This brief covers 11 crystals that contain zinc. The bulk modulus, elastic constant C44 and minimum optical phonon frequency in the table come from my WC calculations in SIESTA 5.4.2.

```
crystal               bulk modulus (GPa)  C44 (GPa)  min. optical phonon at Γ (cm⁻¹)
Zn3PbTe4 (P-43m)                   45.12        0.6                            30.31
ZnSiTe3 (R3c)                      62.06       10.4                            47.11
Zn3CdSeS3 (P3m1)                   67.84       16.8                            29.26
ZnAlSbSe (R3m)                     54.27       22.9                            45.18
MgZn2Se3 (I-4m2)                   56.01       25.1                            53.64
Zn2Ge (antifluorite)               72.46       26.8                           164.10
ZnCdO2 (P-4m2)                    126.86       33.5                            85.75
Y2ZnRh (P4/mmm)                    88.71       36.9                            94.44
ZnSnS2 (R-3m)                      79.25       39.2                            48.22
Zn3Au (P-6m2)                     125.00       52.7                            63.54
ZnAg3 (Cu3Au type)                118.62       60.3                           115.13
```

Of all entries, ZnAg3 shows the highest elastic constant C44, 60.3 GPa. At the other end is Zn3PbTe4, with 0.6 GPa. The elastic constant C44 and the bulk modulus tend to rise together in this table. Compare ZnAlSbSe with ZnSiTe3: ZnAlSbSe has the higher elastic constant C44 (22.9 GPa versus 10.4 GPa), but a bulk modulus (54.27 GPa) that is lower than that of ZnSiTe3 (62.06 GPa).